**Calculated lattice parameter b and mean nearest-neighbour distance of crystals of space group C222 that contain oxygen**

The table lists the lattice parameter b and mean nearest-neighbour distance of 6 crystals of space group C222 that contain oxygen, all calculated with optB88-vdW in CP2K.

```
crystal	b (Å)	mean nearest-neighbour distance (Å)
Ti3GeO8	9.6666	1.928
HfTi3O8	9.8740	1.951
Si2GeO6	9.0187	1.634
ZrTi3O8	9.9478	1.954
Si2SnO6	9.5010	1.656
TiSi2O6	9.4273	1.646
```

The order of the crystals by mean nearest-neighbour distance matched their order by lattice parameter b without exception. The mean nearest-neighbour distance ranged from 1.634 Å for Si2GeO6 to 1.954 Å for ZrTi3O8.